We ran PBE calculations in Quantum ESPRESSO 7.5 for 20 crystals that contain oxygen. The table gives the resulting band gap and effective hole mass for each of them.

```
crystal      structure  band gap (eV)  hole mass (mₑ)
CO2           P4_12_12            6.6            1.48
In2SiO5           Pnma            2.1            3.81
ZrHf3O8           Immm            3.8            2.01
CsLaNb2O7       P4/mmm            1.6            1.55
CaZrO3            Pnma            4.0            0.89
BaTiO3             R3m            2.6            1.64
NaLiSO4           P6_3            4.8            3.22
VGaO4             Cmmm            0.4            1.88
SrMn2O4           Fddd            1.8            2.21
Ca2WMoO8            C2            3.2            3.61
ZrTiPb2O6         Imm2            2.5            0.55
KIO3               R3m            2.5            0.64
Zr2SiGeO8        I-4m2            4.6            2.82
Ti3SnO8            R-3            1.6            0.78
La4HfTi3O14       R-3m            3.0            0.68
Cs2Li2SiO4         P-1            3.8            4.14
YGaO3             R-3c            3.8            1.21
Ba2ScNbO6         Amm2            1.7            1.69
ZrTiPb2O6           Cm            2.9            0.58
LaHfTaO6          P312            4.2            2.20
```

Cs2Li2SiO4 stands out with the largest effective hole mass in the table (4.14 mₑ), and ZrTiPb2O6 (Imm2) has the smallest effective hole mass (0.55 mₑ). Across this set, knowing the band gap of a crystal says little about its effective hole mass. The mean effective hole mass is 3.59 mₑ among the 3 crystals that contain silicon and 1.58 mₑ among the rest.

Band gaps calculated with PBE are usually smaller than measured ones. Keep in mind that these calculations say nothing about whether every crystal here can be made. Some are known only on paper.